# Calculated maximum gap near the Fermi level, change in volume per atom and distance to the site's neighbours of point defects in crystals that contain phosphorus

The following table gathers calculated values of the maximum gap near the Fermi level, change in volume per atom and distance to the site's neighbours for 10 point defects in crystals that contain phosphorus. All of them come from LDA calculations carried out in Quantum ESPRESSO.

| crystal | crystal structure | defect | max. gap near the Fermi level (eV) | change in volume (%) | mean distance to neighbours (Å) |
|---|---|---|---|---|---|
| SbPO5 | C2/c | F-doped, cell of 28 atoms | 2.0 | 3.54 | 1.5763 |
| CsZnBP2O8 | P-1 | As-doped, cell of 26 atoms | 4.4 | 1.99 | 1.7088 |
| BPS4 | I222 | 25% Ge, +2.4% biaxial strain in the (001) plane | 1.6 | -0.75 | 2.2130 |
| Ca4P2O | Fmmm | N-doped, +1.5% biaxial strain in the (110) plane, cell of 35 atoms | 1.1 | 0.54 | 2.2208 |
| RuP4 | P-1 | 8.33% Si | 0.9 | 0.65 | 2.3233 |
| Ga5As4P | I-4 | Si-doped, cell of 30 atoms | 0.7 | 0.70 | 2.3782 |
| Ga5AsP4 | R3m | Ge-doped, cell of 30 atoms | 0.7 | 0.42 | 2.3806 |
| Al2AsP | P-4m2 | Se-doped, cell of 32 atoms | 1.0 | -0.34 | 2.5152 |
| AlGa2AsP2 | P3m1 | 12.5% Sn | 0.4 | 2.99 | 2.5517 |
| Al4Ga2As5P | P3m1 | Te-doped, cell of 36 atoms | 0.9 | 2.00 | 2.6769 |

The distance to the site's neighbours spans a range from 1.5763 Å for F-doped SbPO5 to 2.6769 Å for Te-doped Al4Ga2As5P. On the whole, the maximum gap near the Fermi level is smaller in crystals whose distance to the site's neighbours is larger, although not in every case. Compare Se-doped Al2AsP with Si-doped Ga5As4P. Although Se-doped Al2AsP has the larger distance to the site's neighbours (2.5152 Å versus 2.3782 Å), its maximum gap near the Fermi level of 1.0 eV is larger than that of Si-doped Ga5As4P, which is 0.7 eV.